# Computed Fermi velocities for crystals that contain niobium

For 9 crystals that contain niobium, we calculate the Fermi velocities with AM05, running the calculations in VASP, and collect the results in the table below. We take the structures as relaxed with PBEsol and do not relax them again. Unlike the other columns, the mean atomic mass needs no calculation beyond the formula itself.

```
crystal          mean Fermi velocity (×10⁵ m/s)  mean atomic mass (u)
NbCrSiC (R3m)                             2.591                  46.2
LaNbCoAu (Amm2)                           2.986                 121.9
ScNbPt2 (Amm2)                            3.207                 132.0
NbVSiC (R3m)                              3.499                  46.0
ZrNbSiC (R3m)                             3.649                  56.1
TaNbC2 (P-6m2)                            3.738                  74.5
TiNbSiC (R3m)                             4.215                  45.2
TaNbB2 (Amm2)                             5.941                  73.9
TaNbC2 (P4/mmm)                           8.699                  74.5
```

Between NbCrSiC, at 2.591 ×10⁵ m/s, and TaNbC2 (P4/mmm), at 8.699 ×10⁵ m/s, lie the Fermi velocities of all the other crystals. In these crystals, the Fermi velocity does not follow the mean atomic mass in any clear way. The 3 crystals that contain tantalum have a mean Fermi velocity of 6.126 ×10⁵ m/s, while the others average 3.358 ×10⁵ m/s. With a mean atomic mass of 73.9 u against 74.5 u, TaNbB2 and TaNbC2 (P4/mmm) look alike, yet their Fermi velocities differ clearly: 5.941 ×10⁵ m/s for TaNbB2, 8.699 ×10⁵ m/s for TaNbC2 (P4/mmm).